We start with a table of 8 crystals of space group P-3m1. Its columns show the elastic constant C13, Young's modulus, maximum zone-centre phonon frequency without LO shift and elastic constant C44, each calculated with UPET 0.3.1 at the PET-OMat-S level.

| crystal | C13 (GPa) | Young's modulus (GPa) | max. phonon at Γ, no LO shift (cm⁻¹) | C44 (GPa) |
|---|---|---|---|---|
| CaMn3Te4 | 23.0 | 51.99 | 205.8 | 22 |
| CdAuSn2 | 26.9 | 28.67 | 141.7 | 7 |
| LiAg2 | 32.1 | 50.69 | 358.7 | 16 |
| Sm2TeS2 | 42.1 | 58.50 | 266.4 | 33 |
| AgPtSn2 | 62.3 | 52.51 | 169.2 | 27 |
| MgNi2O3 | 106.2 | 253.29 | 572.7 | 103 |
| VCrP2 | 146.9 | 311.35 | 424.6 | 221 |
| HfTa5C6 | 198.3 | 458.12 | 675.2 | 217 |

The highest maximum zone-centre phonon frequency without LO shift in this table is that of HfTa5C6, 675.2 cm⁻¹, while the lowest is that of CdAuSn2, 141.7 cm⁻¹. In most cases, a crystal whose Young's modulus is higher also has a higher maximum zone-centre phonon frequency without LO shift. Compared with LiAg2, AgPtSn2 has the higher Young's modulus (52.51 GPa against 50.69 GPa), yet its maximum zone-centre phonon frequency without LO shift of 169.2 cm⁻¹ is lower than the 358.7 cm⁻¹ of LiAg2.